# Calculated elastic constant C13, elastic constant C44 and elastic constant C12 for crystals of space group P-62m

We calculated elastic constant C13, elastic constant C44 and elastic constant C12 for 14 crystals of space group P-62m. All values come from PET-OMAD-S calculations carried out in UPET.

\begin{tabular}{lrrr}
\hline
crystal & C13 (GPa) & C44 (GPa) & C12 (GPa) \\
\hline
Rh5Mo & 208 & 123 & 200.01 \\
TiPt6Si2 & 191 & 93 & 244.72 \\
Pt6Si2Ge & 188 & 84 & 224.12 \\
Ta2WN3 & 175 & 189 & 236.98 \\
TaMoSi & 158 & 130 & 144.55 \\
Pd5Mo & 156 & 57 & 177.91 \\
Hf3Cu4As2 & 125 & 83 & 97.50 \\
Re3P2S3 & 120 & 63 & 194.63 \\
Re3Bi2S3 & 109 & 54 & 149.61 \\
Ti3Ta3Si2B & 107 & 98 & 122.96 \\
Re3Sb2S3 & 105 & 73 & 180.04 \\
Re3As2S3 & 96 & 50 & 187.80 \\
CaHgAs & 35 & 13 & 57.43 \\
BaCl2 & 25 & 17 & 31.22 \\
\hline
\end{tabular}

Crystals with a higher elastic constant C13 tend to have a higher elastic constant C44 as well, though not in every case. The tendency does not hold for Pd5Mo and Ti3Ta3Si2B. Although the elastic constant C13 of Pd5Mo is higher (156 GPa compared with 107 GPa), its elastic constant C44 of 57 GPa is lower than the 98 GPa of Ti3Ta3Si2B. Likewise, TiPt6Si2 has the higher elastic constant C13 when set against TaMoSi, at 191 GPa versus 158 GPa, while its elastic constant C44, at 93 GPa, is lower than the 130 GPa of TaMoSi. The highest elastic constant C44 in the table belongs to Ta2WN3 (189 GPa), the lowest to CaHgAs (13 GPa).